**Crystals that contain carbon: band gaps**

Using the unnamed code with PBEsol, the band gaps were calculated for 10 crystals that contain carbon. The table shows the results. The mean atomic mass follows from the chemical formula alone and did not need any calculation.

\begin{tabular}{lrr}
\hline
crystal & band gap (eV) & mean atomic mass (u) \\
\hline
Nb2SnC (P6\_3/mmc) & 0.00 & 79.13 \\
Zr2C (I4/mcm) & 0.00 & 64.82 \\
ZrC (NiAs type) & 0.00 & 51.62 \\
Co2C (Pnnm) & 0.00 & 43.29 \\
K2PdC2 (P-3m1) & 1.34 & 41.73 \\
YNi2B2C (I4/mmm) & 0.00 & 39.99 \\
CaC2 (R-3m) & 2.51 & 21.37 \\
SiC (P6\_422) & 0.77 & 20.05 \\
BeC2 (I4/mmm) & 2.14 & 11.01 \\
Be2C (Fm-3m) & 1.08 & 10.01 \\
\hline
\end{tabular}

In most cases, a crystal with a larger band gap has a lower mean atomic mass. The tendency does not hold for CaC2 and Be2C: CaC2 has the larger band gap, 2.51 eV against 1.08 eV, but a higher mean atomic mass, 21.37 u against 10.01 u.